This section turns to 13 crystals that contain lanthanum, whose formation energy and volume per atom were computed with SevenNet-0 as implemented in SevenNet and are listed in the table that follows. Calculations of this kind cannot show whether all of these crystals can actually be made, and some of them exist only on paper.

| crystal | structure | formation energy (eV/atom) | volume per atom (Å³) |
|---|---|---|---|
| La3YSc4O12 | Pm | −3.574 | 13.3 |
| KLaZr2O6 | Amm2 | −3.175 | 14.8 |
| LaAuTe2 | R-3m | −0.854 | 30.0 |
| La4Sn3PbO4 | I4mm | −2.214 | 24.0 |
| La3AlO6 | Cmc2_1 | −3.416 | 15.8 |
| La2LuAl3O9 | Cmmm | −3.279 | 10.7 |
| RbLaHf2O6 | Amm2 | −3.307 | 14.3 |
| LaSn2 | Cmmm | −0.708 | 29.4 |
| LaTaO4 | C2/m | −3.202 | 17.0 |
| La3Y3TaNbO14 | P1 | −3.383 | 14.4 |
| Ba2LaTaO6 | R-3 | −3.142 | 16.6 |
| La2MgO4 | I4/mmm | −3.184 | 13.8 |
| La3AlO6 | R-3 | −3.296 | 15.5 |

Of all the crystals listed, LaSn2 shows the highest formation energy (−0.708 eV/atom), while the lowest formation energy belongs to La3YSc4O12 (−3.574 eV/atom). In most cases, a crystal whose volume per atom is larger than that of another also has the higher formation energy of the two, though some pairs depart from this pattern. An exception can be seen in La3AlO6 (Cmc2_1) compared with La2MgO4, since La3AlO6 (Cmc2_1) has a larger volume per atom (15.8 Å³ as opposed to 13.8 Å³) but a lower formation energy (−3.416 eV/atom as opposed to −3.184 eV/atom).